Below are calculated volume per atom, longitudinal speed of sound, Debye temperature and Poisson's ratio for 17 crystals that contain tantalum. The method throughout is PET-OMat-S, and the code is UPET.

```
crystal     structure  volume per atom (Å³)  longitudinal speed of sound (km/s)  elastic Debye temperature (K)  Poisson's ratio
Ta3W           P4/mmm                17.629                                3.90                          198.9            0.408
TaNbAgMo3        Cmm2                16.843                                4.65                          240.8            0.408
TaNb2Co3           Cm                14.417                                4.70                          248.4            0.415
Ta2GeTe          Imm2                19.717                                4.40                          289.9            0.299
TaNbSb2            Cm                21.554                                4.62                          296.3            0.297
TaMo2       CdI2 type                16.506                                5.27                          346.4            0.333
Ta3NiSi4           Pm                14.714                                5.11                          346.6            0.335
TaNbC            P2/m                14.128                                5.62                          411.7            0.303
TaNb2Ge6         C222                16.481                                5.47                          416.3            0.238
TaSbO5         Pmc2_1                14.145                                6.55                          459.4            0.326
Ta2WC3          P-3m1                10.975                                6.21                          507.3            0.286
Zr4Ta2CN5        P3m1                12.235                                6.55                          508.8            0.295
Hf3TaC4          R-3m                12.158                                6.15                          535.8            0.204
Ta3NbC4        P4/mmm                11.277                                6.56                          550.0            0.262
HfTi2TaN4        P2/m                10.454                                6.66                          554.4            0.285
ZrTaNb2Si8       C222                15.193                                7.14                          577.2            0.205
TaNb4N5          Amm2                11.081                                8.06                          707.8            0.228
```

- The highest Poisson's ratio belongs to TaNb2Co3, with 0.415, and the lowest Poisson's ratio to Hf3TaC4, with 0.204.
- If you sort by Poisson's ratio, you will see the Debye temperature fall as the Poisson's ratio rises for most of the crystals, though not for every one.
- Take Ta3NiSi4 (Poisson's ratio 0.335, Debye temperature 346.6 K) and Ta2GeTe (Poisson's ratio 0.299, Debye temperature 289.9 K). The first has the higher Poisson's ratio, but its Debye temperature is higher, which goes against the trend.
- TaSbO5 and TaNbSb2 are another exception: TaSbO5 has the higher Poisson's ratio (0.326 against 0.297), yet its Debye temperature is higher (459.4 K against 296.3 K).
- For Ta2GeTe the Poisson's ratio is 0.299 and the Debye temperature is 289.9 K. For Zr4Ta2CN5 the Poisson's ratio is almost the same, 0.295, but the Debye temperature is 508.8 K.

Keep in mind that these calculations say nothing about whether every one of these crystals can actually be made. Some exist only on paper.